The table lists shear modulus, effective hole mass and mean nearest-neighbour distance for 13 crystals of three elements. All values were calculated with PBE in GPAW.

| crystal | structure | shear modulus (GPa) | hole mass (mₑ) | mean nearest-neighbour distance (Å) |
|---|---|---|---|---|
| Na3ICl2 | P-3m1 | 11.6 | 0.784 | 2.9496 |
| Zn3Te2S | I-4m2 | 24.9 | 0.213 | 2.5364 |
| Zn2TeSe | P3m1 | 23.9 | 0.199 | 2.5331 |
| AlGa5As6 | C222 | 39.8 | 0.076 | 2.4913 |
| AlIn2P3 | I-4m2 | 36.0 | 0.202 | 2.4852 |
| ZnSiAs2 | I-42d | 42.3 | 0.130 | 2.4163 |
| Zn3CdS4 | P3m1 | 27.3 | 0.483 | 2.3766 |
| Ga2CdS4 | I-4 | 21.2 | 0.519 | 2.3592 |
| SiTeS | I2_12_12_1 | 13.5 | 0.762 | 2.2970 |
| ScInN2 | R3m | 46.6 | 0.928 | 2.1212 |
| YNbO4 | P2_1 | 71.1 | 2.009 | 2.0116 |
| AlInO3 | R3c | 95.8 | 2.675 | 1.9540 |
| HfSiO4 | Cmmm | 131.8 | 1.743 | 1.8694 |

In this table, a higher shear modulus tends to go with a smaller mean nearest-neighbour distance. The tendency has exceptions. Compare AlGa5As6 with SiTeS. The shear modulus is 39.8 GPa for AlGa5As6 and 13.5 GPa for SiTeS, so it is higher for AlGa5As6. The mean nearest-neighbour distance is 2.4913 Å for AlGa5As6 and 2.2970 Å for SiTeS, which is larger for AlGa5As6. Of the crystals in the table, 3 contain oxygen. Their mean shear modulus is 99.6 GPa. For the rest the mean is 28.7 GPa.